# Calculated elastic constant C11, minimum optical phonon frequency and bulk modulus of crystals that contain aluminium

This table holds calculated values for 9 crystals that contain aluminium. It gives their elastic constant C11, minimum optical phonon frequency and bulk modulus. PBE in VASP was used.

```
crystal            C11 (GPa)  min. optical phonon at Γ (cm⁻¹)  bulk modulus (GPa)
Al4BiSb3 (P-4m2)        88.3                             43.1                  47
LiAlTe2 (R-3m)          89.4                             60.7                  37
Al4Sb3As (P-4m2)       100.0                             58.7                  53
Al7As5P2 (R3m)         134.8                             42.2                  71
Al3Ga2InP6 (P31m)      141.5                             83.8                  77
Ta3Al5 (P4/mmm)        192.6                             85.0                 141
Al3CuPt (P3m1)         204.9                            107.0                 124
AlMo3 (P4/mmm)         283.0                            148.6                 212
Al2CoRu (Heusler)      322.2                            213.7                 191
```

The elastic constant C11 is highest for Al2CoRu (322.2 GPa) and lowest for Al4BiSb3 (88.3 GPa). The elastic constant C11 and the bulk modulus tend to rise together. A higher elastic constant C11 mostly goes with a higher bulk modulus. The tendency does not hold for LiAlTe2 and Al4BiSb3. The elastic constant C11 of LiAlTe2 is higher (89.4 GPa, against 88.3 GPa for Al4BiSb3). Its bulk modulus is lower (37 GPa, against 47 GPa).